**Computed density of states near the Fermi level, distance to the site's neighbours and change in volume per atom for point defects in crystals that contain tin**

For 6 point defects in crystals that contain tin, the density of states near the Fermi level, distance to the site's neighbours and change in volume per atom were computed with PBEsol using VASP 6.6.1, and the results are given in the table.

| crystal | crystal structure | defect | DOS within 0.4 eV of the Fermi level (states/eV per atom) | mean distance to neighbours (Å) | change in volume (%) |
|---|---|---|---|---|---|
| SiGe2Sn | R3m | 6.25% C | 0.101 | 2.19 | -3.7 |
| Si4GeSn3 | R3m | 6.25% Al | 0.114 | 2.61 | 0.5 |
| LaAuSn | P6_3mc | 8.33% Li, +1.2% biaxial strain in the (0001) plane | 0.222 | 3.04 | 0.0 |
| LiCdSn | P6_3/mmc | 25% Zn | 0.222 | 2.73 | -3.8 |
| In2Ag3Sn | P4/mmm | 16.7% Li | 0.322 | 3.03 | -0.4 |
| Sn4As3 | R-3m | 16.7% P | 0.336 | 2.78 | -1.3 |

Crystals with a larger distance to the site's neighbours generally have a higher density of states near the Fermi level as well. The tendency does not hold for LaAuSn with 8.33% Li and Sn4As3 with 16.7% P: LaAuSn with 8.33% Li has the larger distance to the site's neighbours of the two, 3.04 Å against 2.78 Å, but its density of states near the Fermi level, 0.222 states/eV per atom, is lower than that of Sn4As3 with 16.7% P, 0.336 states/eV per atom. The density of states near the Fermi level of LaAuSn with 8.33% Li is 0.222 states/eV per atom, that of In2Ag3Sn with 16.7% Li is 0.322 states/eV per atom, even though their distance to the site's neighbours is nearly identical (3.04 Å and 3.03 Å). The highest density of states near the Fermi level belongs to Sn4As3 with 16.7% P (0.336 states/eV per atom), the lowest to SiGe2Sn with 6.25% C (0.101 states/eV per atom).